## Young's modulus, longitudinal speed of sound and transverse speed of sound of crystals that contain germanium

We tabulate the Young's modulus, longitudinal speed of sound and transverse speed of sound for 17 crystals that contain germanium. Every entry was calculated. The method is PBEsol, and the program is GPAW.

```
crystal               Young's modulus (GPa)  longitudinal speed of sound (km/s)  transverse speed of sound (km/s)
K2GeF6 (P-3m1)                           34                                 3.7                               1.9
Ge4Te3Se (Pm-3m)                        109                                 4.3                               2.7
Hf4Ni4GeSn3 (P-43m)                     215                                 4.9                               2.8
Sr3Ga3Si2GeH3 (R3)                      103                                 5.0                               3.1
Ge4TeS3 (Pm-3m)                         120                                 5.1                               3.1
Ti2Pt2SiGe (R3m)                        182                                 5.3                               2.7
SiGe2 (C2/m)                            131                                 5.8                               3.5
Mg2Ge (antifluorite)                    103                                 6.0                               3.7
HfGeO4 (F-43m)                           51                                 6.1                               2.3
Ni3Ge (Cu3Au type)                      258                                 6.1                               3.2
TaWSi2Ge2 (Cmmm)                        377                                 6.2                               3.9
SiGe (Cm)                               135                                 6.3                               3.8
AlGeP (P3m1)                            117                                 6.5                               3.7
Nb4Co4SiGe3 (P-43m)                     276                                 6.6                               3.7
Be2SiGeAs2P2 (P1)                       148                                 6.6                               4.0
MgGeN2 (P3m1)                           182                                 7.4                               4.1
ZrGeO4 (Cmmm)                           283                                 8.1                               4.4
```

Crystals with a higher transverse speed of sound mostly have a higher longitudinal speed of sound as well. This is a tendency, not a strict rule. An exception: Sr3Ga3Si2GeH3 has a transverse speed of sound of 3.1 km/s, above the 2.3 km/s of HfGeO4. Its longitudinal speed of sound, 5.0 km/s, is lower than the 6.1 km/s of HfGeO4. The longitudinal speed of sound ranges from 3.7 km/s to 8.1 km/s. The low end is K2GeF6. The high end is ZrGeO4.